The table below lists the maximum atomic spin moment and gap between filled and empty levels of 6 point defects in crystals that contain nitrogen. I calculated all values with revPBE+D3(BJ) in CP2K. The crystal structures come from an earlier relaxation with PBE.

| crystal | crystal structure | defect | max. spin moment of an atom (μB) | gap between filled and empty levels (eV) |
|---|---|---|---|---|
| Si5GeN8 | Pm | O-doped, cell of 28 atoms | 0.68 | 0.45 |
| Si2N2O | Cmc2_1 | Si vacancy, cell of 29 atoms | 0.95 | 0.43 |
| Al5GaN6 | R3 | Al vacancy (site 3 of 3), cell of 47 atoms | 0.71 | 0.73 |
| Al3InN4 | P-43m | N interstitial, cell of 33 atoms | 0.44 | 0.85 |
| AlGa2N3 | I-4m2 | N vacancy (next to 4 Ga), cell of 29 atoms | 0.17 | 0.03 |
| Sn3N4 | P6_3/m | C-doped, cell of 28 atoms | 0.85 | 0.17 |

Among these crystals, knowing the maximum atomic spin moment tells me little about the gap between filled and empty levels. The largest gap between filled and empty levels in the table belongs to the N interstitial in Al3InN4 (0.85 eV), the smallest to the N vacancy in AlGa2N3 (0.03 eV).